**Densities of states near the Fermi level for a set of crystals that contain copper**

The densities of states near the Fermi level in this table were calculated for 6 crystals that contain copper with LDA. The calculations were run in VASP. Before these calculations, the structures were relaxed with PBE. The mean atomic mass follows from the formula, so it is not a calculated result.

```
crystal     structure  mean atomic mass (u)  DOS within 0.2 eV of the Fermi level (states/eV per atom)
CuAgS2         P2_1/c                  58.9                                                      0.388
Ba2CuI2Cl4     I4/mmm                  81.5                                                      0.351
LiCuPd           Imma                  59.0                                                      0.337
LiCuAg           Imma                  59.5                                                      0.313
Al3Cu5           P2/m                  49.8                                                      0.236
Cu2GeSe3         Imm2                  72.8                                                      0.175
```

The density of states near the Fermi level does not follow the mean atomic mass in any clear way here. Of all entries, Cu2GeSe3 has the lowest density of states near the Fermi level at 0.175 states/eV per atom, and CuAgS2 the highest at 0.388 states/eV per atom.